## Calculated surface energy and mean nearest-neighbour distance for films with (10-10) faces that contain nitrogen

This entry records surface energy and mean nearest-neighbour distance for 17 films with (10-10) faces that contain nitrogen. None of the values are measured: each comes from a SevenNet-0 calculation in SevenNet.

| crystal | crystal structure | film | surface energy (J/m²) | mean nearest-neighbour distance (Å) |
|---|---|---|---|---|
| AlN(10-10) | wurtzite | 10.7 Å | 2.1 | 1.8457 |
| GaN(10-10) | wurtzite | 5.6 Å | 1.4 | 1.8536 |
| InAlN2(10-10) | R-3m | 5.4 Å | 1.4 | 1.9618 |
| Ti2InN3(10-10) | P-3m1 | 8.0 Å | 1.2 | 1.9723 |
| GaInN2(10-10) | R-3m | 3.7 Å | 1.3 | 2.0245 |
| Sc2GaN3(10-10) | P-3m1 | 8.1 Å | 2.3 | 2.0564 |
| Ta2NbN3(10-10) | P-62m | 9.0 Å | 1.9 | 2.0604 |
| ZrTi2N3(10-10) | P-3m1 | 10.7 Å | 2.1 | 2.0615 |
| TiMoN2(10-10) | P-3m1 | 7.4 Å | 1.2 | 2.0666 |
| Sc2InN3(10-10) | P-3m1 | 8.4 Å | 2.2 | 2.0908 |
| Re2N(10-10) | P6_3/mmc | 7.4 Å | 1.5 | 2.1152 |
| InN(10-10) | wurtzite | 9.2 Å | 1.1 | 2.1208 |
| Zr3CN2(10-10) | P-3m1 | 5.6 Å | 2.2 | 2.1210 |
| TaMoN2(10-10) | P-3m1 | 7.4 Å | 1.2 | 2.1263 |
| NbN(10-10) | NiAs type | 5.2 Å | 1.4 | 2.1389 |
| Zr2CN(10-10) | R-3m | 3.8 Å | 2.2 | 2.1650 |
| TaN(10-10) | NiAs type | 10.0 Å | 1.5 | 2.1809 |

No obvious pattern links the mean nearest-neighbour distance of these crystals to their surface energy. Ta2NbN3(10-10) and TiMoN2(10-10) have almost the same mean nearest-neighbour distance (2.0604 Å and 2.0666 Å), yet their values of surface energy differ clearly: 1.9 J/m² against 1.2 J/m².